Listed below are the electron affinity, band gap and ionisation energy of 8 films that contain phosphorus, each of them calculated at the PBEsol level with VASP 6.6.1. The geometries were not relaxed anew here, but taken from an earlier relaxation with PBE.

| crystal | crystal structure | film | electron affinity (eV) | band gap (eV) | ionisation energy (eV) |
|---|---|---|---|---|---|
| In3SbP2(100) | I-4m2 | 6.6 Å | 4.5 | 0.193 | 4.730 |
| K3P(0001) | P6_3/mmc | 15.2 Å | 1.9 | 0.238 | 2.108 |
| ZnGeP2(110) | I-42d | 5.8 Å | 5.1 | 0.281 | 5.428 |
| NaSrP(10-10) | P-62m | 13.3 Å | 2.1 | 0.573 | 2.703 |
| LiP5(100) | Pna2_1 | 10.5 Å | 3.9 | 0.610 | 4.492 |
| AlGa2In3As3P3(10-10) | P31m | 18.5 Å | 4.1 | 0.643 | 4.788 |
| Ga2AsP(11-20) | P3m1 | 5.9 Å | 4.6 | 0.903 | 5.476 |
| AlIn3P4(010) | Cm | 10.3 Å | 4.3 | 1.089 | 5.340 |

Within this set, ZnGeP2(110) has the largest electron affinity, at 5.1 eV, whereas K3P(0001) has the smallest electron affinity, at 1.9 eV. As a rough tendency, rather than a strict rule, the ionisation energy is higher for those crystals whose electron affinity is larger. An exception can be seen in In3SbP2(100) compared with AlGa2In3As3P3(10-10), since In3SbP2(100) has a larger electron affinity (4.5 eV as opposed to 4.1 eV) but a lower ionisation energy (4.730 eV as opposed to 4.788 eV).